Listed below are the work function and density of states near the Fermi level of 14 films with (010) faces, as calculated in the unnamed code with r2SCAN. The crystal structures used in these calculations had previously been relaxed with PBEsol.

```
crystal,crystal structure,film,work function (eV),DOS within 0.2 eV of the Fermi level (states/eV per atom)
Fe2Ni(010),Immm,5.1 Å,4.436,0.980
TaNbAl6(010),C2/m,3.8 Å,4.279,0.892
Fe3CoNiPd(010),Cm,5.4 Å,4.635,0.790
Ni4SiGe(010),Pmn2_1,5.0 Å,4.760,0.734
Co2SbAs(010),Cm,16.4 Å,5.025,0.646
VCrAs2(010),Pmc2_1,12.3 Å,3.343,0.646
Ni2AsP(010),C2/m,5.2 Å,5.003,0.617
Zr4CN3(010),C2/m,8.0 Å,3.678,0.538
ZrHfSi2(010),P2_1/m,3.8 Å,3.937,0.490
W2MoSi5Ge(010),Cm,4.5 Å,4.530,0.477
W3Si4Ge2(010),C2/m,9.2 Å,4.427,0.464
Y2Al3SiSn(010),Cm,10.3 Å,3.963,0.429
Al3Cu2(010),C2/m,4.4 Å,4.086,0.366
CuAg2Sn(010),Pm,16.0 Å,4.477,0.287
```

The density of states near the Fermi level does not appear to follow the work function in any consistent way across this set of crystals. Fe2Ni(010) and W3Si4Ge2(010) have nearly the same work function (4.436 eV and 4.427 eV), yet their density of states near the Fermi level differs clearly (0.980 states/eV per atom against 0.464 states/eV per atom). Separating the 4 crystals that contain nickel from the remainder gives mean values of the density of states near the Fermi level of 0.780 states/eV per atom and 0.523 states/eV per atom, respectively. The highest density of states near the Fermi level in the table belongs to Fe2Ni(010), at 0.980 states/eV per atom, while the lowest is that of CuAg2Sn(010), at 0.287 states/eV per atom.